A table of minimum direct gaps for crystals that contain aluminium

Below you will find 14 crystals that contain aluminium. Their minimum direct gaps were calculated with HSE06, and VASP was the program used. One detail to keep in mind is that the crystal structures were relaxed with PBE before these calculations were made. Strictly speaking, the mean atomic mass is not a result of these calculations but a value that follows from the formula.

| crystal | mean atomic mass (u) | minimum direct gap (eV) |
|---|---|---|
| YAlN2 (R-3m) | 35.98 | 3.36 |
| Sr2TaAlO6 (P4/mmm) | 47.92 | 2.97 |
| LuAl2GaO6 (R3) | 39.47 | 5.52 |
| Al2GaSb3 (P3m1) | 81.49 | 1.10 |
| AlGaInN3 (P3m1) | 42.26 | 1.85 |
| BaAl4PbTe8 (P422) | 105.23 | 2.37 |
| YAlSi2O7 (C2) | 25.82 | 6.60 |
| AlIn2Sb3 (I-4m2) | 103.65 | 0.69 |
| Al3SbAs2 (I-4m2) | 58.76 | 1.86 |
| AlIn3As4 (P-43m) | 83.89 | 0.83 |
| GaAlN2 (P-4m2) | 31.18 | 3.94 |
| ScAlBi2 (R3m) | 122.47 | 0.89 |
| AlAuO2 (R-3m) | 63.99 | 2.81 |
| Al2InBN4 (Pm) | 29.45 | 3.41 |

Next, compare minimum direct gap and mean atomic mass. In this table, a larger minimum direct gap usually goes along with a lower mean atomic mass. Looking closely, BaAl4PbTe8 and Al2GaSb3 do not fit the pattern. The minimum direct gap is 2.37 eV for BaAl4PbTe8 and 1.10 eV for Al2GaSb3, while the mean atomic mass is 105.23 u for BaAl4PbTe8 and 81.49 u for Al2GaSb3, so the mean atomic mass of BaAl4PbTe8 is higher. The largest minimum direct gap belongs to YAlSi2O7, at 6.60 eV. At the other end sits AlIn2Sb3, whose minimum direct gap of 0.69 eV is the smallest in the table. Keep in mind that these calculations say nothing about whether every crystal here can actually be made. Some are known only on paper.